Here are calculated density and transverse speed of sound for 11 crystals that contain gallium. The calculations were done with SevenNet-l3i5+D3(BJ) in SevenNet. Mean atomic masses are not from the calculations but from the formulas.

| crystal | density (g/cm³) | mean atomic mass (u) | transverse speed of sound (km/s) |
|---|---|---|---|
| Al5GaN6 (R3) | 3.8 | 24 | 5.45 |
| Mg2AlGa3O8 (R-3m) | 4.7 | 29 | 4.02 |
| Mg2Ga2O5 (P2_1/m) | 4.1 | 30 | 3.39 |
| Sc4GaN5 (R-3m) | 4.9 | 32 | 4.81 |
| Al4GaP5 (I-4) | 2.7 | 33 | 3.90 |
| AlGa2As3N6 (Cm) | 4.9 | 40 | 2.84 |
| GaN (zinc blende) | 6.0 | 42 | 3.84 |
| Li2Ga2Se3S (C2) | 4.0 | 53 | 2.02 |
| GaInN2 (P-4m2) | 6.5 | 53 | 3.17 |
| GaInS3 (R32) | 4.6 | 56 | 2.14 |
| Ga2InP3 (P6_3mc) | 4.4 | 58 | 2.75 |

- Transverse speed of sound ranges from 2.02 km/s for Li2Ga2Se3S up to 5.45 km/s for Al5GaN6.
- As a rule, the higher the transverse speed of sound, the lower the mean atomic mass, although the trend is not strict.
- Al4GaP5 does not fit the trend. Compared with Mg2Ga2O5, its transverse speed of sound is higher (3.90 km/s against 3.39 km/s), while its mean atomic mass is higher (33 u against 30 u).
- A further case is Ga2InP3 compared with Li2Ga2Se3S. Its transverse speed of sound is higher (2.75 km/s versus 2.02 km/s), and still the mean atomic mass comes out higher for Ga2InP3, at 58 u against 53 u for Li2Ga2Se3S.